**Films with (110) faces compared by electron affinity and minimum direct gap**

Tabulated are calculated electron affinity and minimum direct gap (HSE06@PBE, GPAW 26.7.0) for 10 films with (110) faces. Geometries come from an earlier relaxation with PBE.

```
crystal       crystal structure                     film  electron affinity (eV)  minimum direct gap (eV)
SiO2(110)                   I-4                    6.3 Å                     4.3                      5.3
CaHF(110)          half-Heusler                    5.8 Å                     0.8                      5.2
BN(110)             zinc blende                   11.5 Å                     3.6                      4.5
LiGaS2(110)               I-42d                   10.0 Å                     3.3                      3.8
ZnTe(110)           zinc blende                    4.4 Å                     2.8                      3.1
ZnSe(110)           zinc blende                    8.1 Å                     3.7                      2.8
Ca3BN3(110)              P4/mmm                   10.1 Å                     1.8                      1.8
PbTe(110)             rock salt                    4.6 Å                     3.4                      1.8
InP(110)                      –   13 Å, P at the surface                     4.0                      1.6
In3SbP2(110)                  –  13 Å, Sb at the surface                     3.7                      0.9
```

No clear trend links the electron affinity to the minimum direct gap for these crystals. The electron affinity is largest for SiO2(110), at 4.3 eV, and smallest for CaHF(110), at 0.8 eV.